This table collects 11 crystals of space group Amm2 together with their formation energy, volume per atom and density. The values come from calculations with PBEsol, run in VASP. The mean atomic mass only depends on which atoms are in the formula, so it is not part of the calculated results.

| crystal | formation energy (eV/atom) | mean atomic mass (u) | volume per atom (Å³) | density (g/cm³) |
|---|---|---|---|---|
| Pd3Pt2RuSi3 | -0.6631 | 99 | 14.1 | 11.72 |
| Ga2In4Sb3As3 | 0.0012 | 99 | 23.9 | 6.87 |
| Ta3B2C | -0.3748 | 96 | 11.8 | 13.47 |
| NiIrSi | -0.4880 | 93 | 12.6 | 12.24 |
| Zr3Ru2WSi3 | -0.8816 | 83 | 15.8 | 8.67 |
| TaPtSi4 | -0.2318 | 81 | 14.3 | 9.44 |
| ZrTaNbN3 | -1.5154 | 68 | 10.8 | 10.39 |
| Ca2GaIn | -0.4658 | 66 | 26.8 | 4.10 |
| Ge7C | 0.3239 | 65 | 19.9 | 5.44 |
| Co7Rh | 0.0290 | 64 | 10.8 | 9.88 |
| ZrRuSi4 | -0.5115 | 51 | 14.6 | 5.78 |

As a general tendency, the density is lower where the volume per atom is larger. NiIrSi and Co7Rh go against this. With 12.6 Å³, NiIrSi has the larger volume per atom (for Co7Rh it is 10.8 Å³), but the density of NiIrSi, 12.24 g/cm³, is higher than that of Co7Rh, 9.88 g/cm³. Why is NiIrSi the denser of the two, even though it has the larger volume per atom? Its atoms are heavier on average, 93 u against 64 u for Co7Rh. Density is the mean atomic mass divided by the volume per atom, so the heavier atoms more than make up for the extra room. Calculations of this kind say nothing about whether each of these crystals can be made, and some of them exist only on paper.